This memo covers 12 crystals that contain indium. Their band gaps come from PBE calculations run in FLEUR MaX-R8.1 and are given in the table that follows. The structures used here were first relaxed with PBEsol. The tabulated values were then calculated on those fixed structures. The mean atomic mass in the table is not a calculated result. It follows directly from the formula.

```json
[
  {"crystal": "GaIn2As2P (Cm)", "mean atomic mass (u)": 80.0, "band gap (eV)": 0.19},
  {"crystal": "YAlIn2N4 (R-3m)", "mean atomic mass (u)": 50.2, "band gap (eV)": 1.51},
  {"crystal": "InSb (CsCl type)", "mean atomic mass (u)": 118.3, "band gap (eV)": 0.00},
  {"crystal": "InTe (I4/mcm)", "mean atomic mass (u)": 121.2, "band gap (eV)": 0.00},
  {"crystal": "AlGaInSb3 (Cm)", "mean atomic mass (u)": 96.1, "band gap (eV)": 0.32},
  {"crystal": "InTlSbN (P3m1)", "mean atomic mass (u)": 113.7, "band gap (eV)": 0.00},
  {"crystal": "TaInSe2 (P-6m2)", "mean atomic mass (u)": 113.4, "band gap (eV)": 0.00},
  {"crystal": "Sc2GaInO6 (P-3m1)", "mean atomic mass (u)": 37.0, "band gap (eV)": 2.22},
  {"crystal": "BaZrIn6 (P4/mmm)", "mean atomic mass (u)": 114.7, "band gap (eV)": 0.00},
  {"crystal": "YSc2In3N6 (C2/m)", "mean atomic mass (u)": 50.6, "band gap (eV)": 0.29},
  {"crystal": "Al7InN8 (P4/mmm)", "mean atomic mass (u)": 26.0, "band gap (eV)": 2.32},
  {"crystal": "ScInO3 (R32)", "mean atomic mass (u)": 41.6, "band gap (eV)": 2.95}
]
```

Although the mean atomic mass of YAlIn2N4 (50.2 u) almost matches that of YSc2In3N6 (50.6 u), the band gap does not: 1.51 eV against 0.29 eV. Sorting by mean atomic mass and by band gap gives broadly opposite orders, since crystals with a higher mean atomic mass tend to have a smaller band gap. AlGaInSb3 and GaIn2As2P go against this tendency. The mean atomic mass of AlGaInSb3 (96.1 u) is higher than that of GaIn2As2P (80.0 u), yet its band gap (0.32 eV) is larger than the band gap of GaIn2As2P (0.19 eV).